### Properties of crystals that contain nickel: volume per atom, net spin moment per atom and density

The following entries cover 9 crystals that contain nickel. Their volume per atom, net spin moment per atom and density are calculated values, obtained with LDA in VASP. Densities from LDA are usually slightly too high, as the volumes it gives are a little smaller than measured.

```
crystal       structure  volume per atom (Å³)  net moment per atom (μB)  density (g/cm³)
Fe4CoNiPd2          R3m                11.831                     1.709              9.7
FeCoNi2              Cm                10.213                     1.294              9.4
Mn3FeNi12        P4/mmm                10.321                     1.040              9.3
FeCoNi3Pt3        P-4m2                12.150                     0.969             15.0
MnCd2NiO4          P3m1                13.283                     0.788              6.3
Al2Co3Ni3         P-6m2                10.601                     0.489              8.0
Lu2Fe3NiB4C2       C222                10.117                     0.299              8.8
NiAg               R-3m                13.099                     0.027             10.6
Al2CoNi          P4/mmm                11.206                     0.000              6.4
```

- Sorting the crystals by net spin moment per atom leaves the volume per atom without any clear pattern.
- At one end of the range stands MnCd2NiO4, with a volume per atom of 13.283 Å³. At the other stands Lu2Fe3NiB4C2, with 10.117 Å³.
- Crystals that contain iron, 5 in number, show a mean volume per atom of 10.926 Å³, compared with 12.047 Å³ for the rest.